Calculated outward shift of the neighbours, maximum shift of a host atom and defect formation energy of phosphorus vacancies in crystals that contain phosphorus

Each of the 9 phosphorus vacancies in crystals that contain phosphorus in the table was calculated with PBEsol in GPAW, and the rows give the resulting outward shift of the neighbours, maximum shift of a host atom and defect formation energy.

| crystal | crystal structure | defect | mean outward shift of neighbours (Å) | max. shift of a host atom (Å) | defect formation energy (eV) |
|---|---|---|---|---|---|
| AlIn2SbP2 | Imm2 | P vacancy (next to 2 Al and 2 In), cell of 29 atoms | -0.307 | 0.63 | 2.89 |
| Al2SbP | P-4m2 | P vacancy, cell of 31 atoms | -0.272 | 0.51 | 3.53 |
| AlInP2 | P-4m2 | P vacancy, cell of 31 atoms | -0.202 | 0.48 | 3.31 |
| ZnGeP2 | I-42d | P vacancy, cell of 31 atoms | 0.030 | 0.38 | 2.12 |
| SrSnP | P4/nmm | P vacancy, cell of 23 atoms | -0.172 | 0.26 | 1.07 |
| SiP2 | Pa-3 | P vacancy, cell of 23 atoms | 0.051 | 0.19 | 2.04 |
| BP | Imm2 | P vacancy, −1.2% biaxial strain in the (110) plane, cell of 31 atoms | 0.087 | 0.12 | 5.86 |
| ZrTi3P2Te4 | – | P vacancy (next to 4 Ti and 2 Zr), sheet, cell of 19 atoms | 0.036 | 0.11 | 3.95 |
| TaNbAsP | Cm | P vacancy (site 1 of 2), cell of 23 atoms | 0.012 | 0.05 | 4.75 |

- The largest outward shift of the neighbours in this set belongs to the P vacancy in BP (0.087 Å) and the smallest to the P vacancy in AlIn2SbP2 (-0.307 Å).
- Crystals with a larger outward shift of the neighbours tend to have a smaller maximum shift of a host atom.
- Compare the P vacancy in SiP2 with the P vacancy in TaNbAsP: although the P vacancy in SiP2 has the larger outward shift of the neighbours, 0.051 Å as opposed to 0.012 Å, its maximum shift of a host atom (0.19 Å) is larger than that of the P vacancy in TaNbAsP (0.05 Å).
- A mean outward shift of the neighbours of -0.260 Å is found for the 3 crystals that contain aluminium, compared with 0.007 Å for all others.

All defects considered here are neutral. Their energies refer to atoms exchanged with the pure elements.